The maximum shift of a host atom and gap between filled and empty levels of 8 point defects in crystals that contain arsenic were calculated with PBEsol in GPAW and are listed below.

| crystal | crystal structure | defect | max. shift of a host atom (Å) | gap between filled and empty levels (eV) |
|---|---|---|---|---|
| Cs2SiAsP | Ima2 | P-on-As antisite, cell of 30 atoms | 0.07 | 1.127 |
| AlGaSbAs | P3m1 | Ga-on-Al antisite, cell of 36 atoms | 0.02 | 0.152 |
| B12BiSb2As3P6 | Pm | B vacancy (site 7 of 9), cell of 23 atoms | 0.24 | 0.000 |
| B2SbAs | P-4m2 | B vacancy, cell of 31 atoms | 0.21 | 0.000 |
| AlGaInAs3 | Imm2 | As vacancy (next to 2 Al and 2 Ga), cell of 29 atoms | 0.58 | 0.000 |
| Ga3AlAs4 | P3m1 | Ga vacancy (site 3 of 3), cell of 31 atoms | 0.32 | 0.000 |
| AlIn4As4P | Cm | Ar interstitial, cell of 31 atoms | 0.24 | 0.183 |
| AlInAsP | P3m1 | Al-on-In antisite, cell of 36 atoms | 0.14 | 0.898 |

Gap between filled and empty levels and maximum shift of a host atom mostly run opposite: a larger gap between filled and empty levels usually means a smaller maximum shift of a host atom. This does not hold for the Al-on-In antisite in AlInAsP and the Ga-on-Al antisite in AlGaSbAs. The gap between filled and empty levels of the Al-on-In antisite in AlInAsP, 0.898 eV, exceeds the 0.152 eV of the Ga-on-Al antisite in AlGaSbAs, but the maximum shift of a host atom of the Al-on-In antisite in AlInAsP is larger: 0.14 Å against 0.02 Å. The 4 crystals that contain phosphorus have a mean gap between filled and empty levels of 0.552 eV, the others one of 0.038 eV.